A table of distance to the site's neighbours and change in volume per atom for point defects in crystals that contain boron

The distance to the site's neighbours and change in volume per atom shown for these 9 point defects in crystals that contain boron are calculated values, obtained with PET-OMat-S in UPET.

```
crystal    crystal structure                      defect  mean distance to neighbours (Å)  change in volume (%)
YFe3B4O12                R32                     4.17% N                           1.4197                  0.22
ScBO3                   R-3c  Si-doped, cell of 40 atoms                           1.6031                  0.88
InB2AsP2               I-4m2   C-doped, cell of 30 atoms                           1.6358                 −3.37
B                       R-3m                    2.08% Be                           1.8508                  0.82
BN                  wurtzite  Zn-doped, cell of 48 atoms                           1.8606                  3.66
BC2N                    Pmm2  Se-doped, cell of 32 atoms                           1.9053                  6.75
TiNbB4                P6/mmm   S-doped, cell of 24 atoms                           1.9261                  3.77
Be2B            antifluorite  Si-doped, cell of 48 atoms                           2.0058                  1.10
BAs              zinc blende                    6.25% Te                           2.2496                  1.79
```

As a rule, though not without exceptions, the change in volume per atom is larger where the distance to the site's neighbours is larger. The rule does not hold for every pair. BAs with 6.25% Te has a larger distance to the site's neighbours than Se-doped BC2N (2.2496 Å against 1.9053 Å), yet a smaller change in volume per atom (1.79 % against 6.75 %). Of all the crystals listed, BAs with 6.25% Te has the largest distance to the site's neighbours (2.2496 Å) and YFe3B4O12 with 4.17% N the smallest distance to the site's neighbours (1.4197 Å).